I calculated the formation energy, volume per atom and density of states near the Fermi level of 11 crystals that contain silicon with LDA, running VASP, and set out the values in the table below.

```
crystal     structure  formation energy (eV/atom)  volume per atom (Å³)  DOS within 0.2 eV of the Fermi level (states/eV per atom)
Co3RuSi3Ge         R3                      -0.591                11.384                                                      0.713
Ta2Nb2SiC3        R3m                      -0.572                12.310                                                      0.525
TaVSiC            R3m                      -0.441                12.432                                                      0.866
PdPtRuSi3        P4mm                      -0.405                13.316                                                      0.396
Al4SiC2           R3m                       0.189                13.537                                                      0.416
TaMoSi3Ge        P4mm                      -0.445                14.051                                                      0.240
TaNbSi4          F222                      -0.569                14.225                                                      0.315
TiNbW2Si4        Pmm2                      -0.306                14.650                                                      0.427
Zr2NiRuSi2       R-3m                      -0.391                16.871                                                      0.387
Si2GeSn2         Imm2                       0.128                25.613                                                      0.081
MgSiSb2           R3m                       0.109                29.866                                                      0.355
```

No crystal in the table exceeds MgSiSb2 in volume per atom (29.866 Å³), and none falls below Co3RuSi3Ge (11.384 Å³). Looking down the table, I see that the crystals with a higher density of states near the Fermi level mostly show a smaller volume per atom. Consider Zr2NiRuSi2 and TaMoSi3Ge. The density of states near the Fermi level is 0.387 states/eV per atom for Zr2NiRuSi2 and 0.240 states/eV per atom for TaMoSi3Ge, so Zr2NiRuSi2 has the higher density of states near the Fermi level. Its volume per atom, however, is larger: 16.871 Å³, as against 14.051 Å³.

Calculations of this kind do not show whether all of these crystals can be made, and some of them exist only on paper.